**Values of elastic constant C12 and maximum zone-centre phonon frequency without LO shift in crystals of space group I4/mmm that contain germanium**

Calculations with PET-OMat-S in UPET supplied the elastic constant C12 and maximum zone-centre phonon frequency without LO shift of the 13 crystals of space group I4/mmm that contain germanium shown in the table.

| crystal | C12 (GPa) | max. phonon at Γ, no LO shift (cm⁻¹) |
|---|---|---|
| Li2GeN2 | 9 | 919.22 |
| ZrFe2Ge2 | 102 | 338.63 |
| Mg8SiGe2Sn | 21 | 305.52 |
| GdFe2Ge2 | 57 | 296.78 |
| Ga2Fe9Ge | -6 | 284.08 |
| TiAgGe | 114 | 264.22 |
| CoNi2Ge6 | 107 | 243.43 |
| GdHf2Ge2 | 73 | 241.76 |
| YScGe | 41 | 241.09 |
| HfTaGe | 169 | 228.25 |
| ZrAgGe | 109 | 211.19 |
| HfAgGe | 118 | 202.38 |
| TaNiGe2 | 169 | 200.87 |

- A higher elastic constant C12 tends to go with a lower maximum zone-centre phonon frequency without LO shift, although not in every case.
- Take ZrFe2Ge2 and Ga2Fe9Ge. The elastic constant C12 of ZrFe2Ge2 is higher, 102 GPa against -6 GPa, but its maximum zone-centre phonon frequency without LO shift, 338.63 cm⁻¹, is higher than that of Ga2Fe9Ge, 284.08 cm⁻¹.
- Along the series TiAgGe 114 GPa, ZrAgGe 109 GPa, HfAgGe 118 GPa, in which a single element descends one group, the elastic constant C12 changes direction along the way.